This table presents the electron affinity and band gap of 12 films with (10-10) faces. The values were computed with r2SCAN using GPAW 26.7.0. The underlying structures are those obtained from an earlier relaxation with PBE.

| crystal | crystal structure | film | electron affinity (eV) | band gap (eV) |
|---|---|---|---|---|
| HgS(10-10) | wurtzite | 3.7 Å | 4.48 | 1.18 |
| AlGa5N6(10-10) | P31m | 4.8 Å | 4.09 | 1.70 |
| GaP(10-10) | wurtzite | 6.7 Å | 3.77 | 1.83 |
| ZnS(10-10) | wurtzite | 10.0 Å | 3.55 | 2.73 |
| SiGe(10-10) | wurtzite | 10.3 Å, H-capped | 3.51 | 1.07 |
| CsInI2(10-10) | P-3m1 | 17.9 Å | 2.55 | 2.80 |
| CuCl(10-10) | wurtzite | 16.6 Å | 4.12 | 1.18 |
| Si(10-10) | R-3 | 3.4 Å, H-capped | 2.64 | 2.97 |
| SiC(10-10) | wurtzite | 13.4 Å, H-capped | 2.09 | 3.04 |
| GaN(10-10) | wurtzite | 13.9 Å | 4.02 | 1.93 |
| CdTe(10-10) | wurtzite | 16.2 Å | 4.11 | 1.47 |
| AlGa2In3As3P3(10-10) | P31m | 12.3 Å | 3.81 | 1.39 |

At the upper end of the range of electron affinities stands HgS(10-10) with 4.48 eV, and at the lower end SiC(10-10) with 2.09 eV. As a rule, those crystals whose electron affinity is larger have a band gap that is smaller. An exception is AlGa5N6(10-10) compared with SiGe(10-10). Its electron affinity is larger: 4.09 eV versus 3.51 eV. Its band gap is larger: 1.70 eV versus 1.07 eV. For the 3 crystals that contain silicon, the electron affinity averages 2.75 eV. The other crystals have a mean value of 3.83 eV. For ZnS(10-10) the electron affinity is 3.55 eV and for SiGe(10-10) it is 3.51 eV, nearly the same value, but the band gap is 2.73 eV for the former and 1.07 eV for the latter.